Calculations with LDA in SIESTA 5.4.2 gave the mean nearest-neighbour distances listed here. The table holds 8 crystals of space group Pmm2 that contain ruthenium. The mean atomic mass is not a calculated result. It follows from the formula.

```
crystal,mean nearest-neighbour distance (Å),mean atomic mass (u)
Ca2TiRuO6,2.013,32.5
NiRu,2.474,79.9
Nb3Co3Ru5Mo,2.601,88.1
CoRu3,2.551,90.5
CuRu3,2.562,91.7
RhRu3,2.621,101.5
IrRu3,2.630,123.9
Ru5Re3,2.648,133.0
```

Compare mean atomic mass and mean nearest-neighbour distance. In most cases, the crystal with the higher mean atomic mass also has the larger mean nearest-neighbour distance. Compare CoRu3 with Nb3Co3Ru5Mo. CoRu3 has the higher mean atomic mass: 90.5 u against 88.1 u. Its mean nearest-neighbour distance is smaller, though: 2.551 Å against 2.601 Å. In the series CoRu3 2.551 Å, RhRu3 2.621 Å, IrRu3 2.630 Å, one element moves down its group. The mean nearest-neighbour distance rises steadily.